Crystals that contain boron: density of states near the Fermi level and volume per atom

The table lists density of states near the Fermi level and volume per atom for 7 crystals that contain boron, calculated with PBEsol in CP2K 2026.2.

<table>
<tr><th>crystal</th><th>structure</th><th>DOS within 0.2 eV of the Fermi level (states/eV per atom)</th><th>volume per atom (Å³)</th></tr>
<tr><td>Nb4BP2C</td><td>P-3m1</td><td>0.26</td><td>13.75</td></tr>
<tr><td>W2SiB</td><td>P-6m2</td><td>0.59</td><td>12.90</td></tr>
<tr><td>CeNi2B2C</td><td>I4/mmm</td><td>0.91</td><td>10.95</td></tr>
<tr><td>WB</td><td>Cmcm</td><td>0.39</td><td>10.25</td></tr>
<tr><td>CoRe2B2</td><td>P4/mbm</td><td>0.63</td><td>9.79</td></tr>
<tr><td>YB6</td><td>Pm-3m</td><td>0.12</td><td>9.74</td></tr>
<tr><td>MnCoB4</td><td>Pmm2</td><td>0.27</td><td>7.61</td></tr>
</table>

The volume per atom ranges from 7.61 Å³ for MnCoB4 to 13.75 Å³ for Nb4BP2C. Density of states near the Fermi level and volume per atom show no consistent connection in these data.